### Calculated maximum zone-centre phonon frequency without LO shift, mean nearest-neighbour distance and minimum optical phonon frequency for crystals that contain oxygen

Calculations with SevenNet-l3i5+D3(BJ) in SevenNet give the maximum zone-centre phonon frequency without LO shift, mean nearest-neighbour distance and minimum optical phonon frequency of the 12 crystals that contain oxygen shown in the table. The mean atomic mass follows from the formula alone and is not computed.

| crystal | max. phonon at Γ, no LO shift (cm⁻¹) | mean nearest-neighbour distance (Å) | min. optical phonon at Γ (cm⁻¹) | mean atomic mass (u) |
|---|---|---|---|---|
| Sc3InO6 (R3) | 620 | 2.07 | 157.47 | 34.6 |
| SnSiO4 (Cmmm) | 822 | 1.84 | 135.65 | 35.1 |
| YAlO3 (R32) | 704 | 2.01 | 130.02 | 32.8 |
| TiO2 (Pbcn) | 790 | 1.87 | 129.33 | 26.6 |
| MgCdGe2O6 (R3) | 678 | 1.94 | 129.13 | 37.8 |
| ScAl2InO6 (P-3m1) | 757 | 1.93 | 110.05 | 31.0 |
| Sc4GeO8 (C2/m) | 687 | 1.98 | 94.70 | 29.3 |
| Cr2CuAgO4 (C2/m) | 617 | 1.96 | 74.29 | 42.4 |
| MgTaNbO6 (P-42_1m) | 854 | 2.00 | −50.39 | 43.8 |
| LiBiO2 (R-3m) | 457 | 2.35 | −94.60 | 62.0 |
| CsNaTa2O6 (P4/mmm) | 827 | 2.16 | −107.62 | 61.4 |
| SrCaSn2O6 (P4/mmm) | 787 | 2.20 | −206.93 | 46.1 |

At one end of the mean nearest-neighbour distance range stands LiBiO2 with 2.35 Å. At the other end stands SnSiO4 with 1.84 Å. The mean nearest-neighbour distance and the mean atomic mass tend to rise together: where the mean nearest-neighbour distance is larger, the mean atomic mass is usually higher too.

Compare Sc4GeO8 and SnSiO4: the mean nearest-neighbour distance is 1.98 Å for Sc4GeO8 and 1.84 Å for SnSiO4, so Sc4GeO8 has the larger mean nearest-neighbour distance. Its mean atomic mass, however, is lower: 29.3 u against 35.1 u. A further exception is Sc3InO6. Its mean nearest-neighbour distance is larger than that of Cr2CuAgO4 (2.07 Å against 1.96 Å), yet its mean atomic mass is lower (34.6 u against 42.4 u). Sc4GeO8 and MgTaNbO6 have nearly the same mean nearest-neighbour distance, 1.98 Å and 2.00 Å, but clearly different mean atomic masses: 29.3 u and 43.8 u. In the table, a negative phonon frequency denotes an imaginary frequency. Its presence shows that the structure is not stable in this form.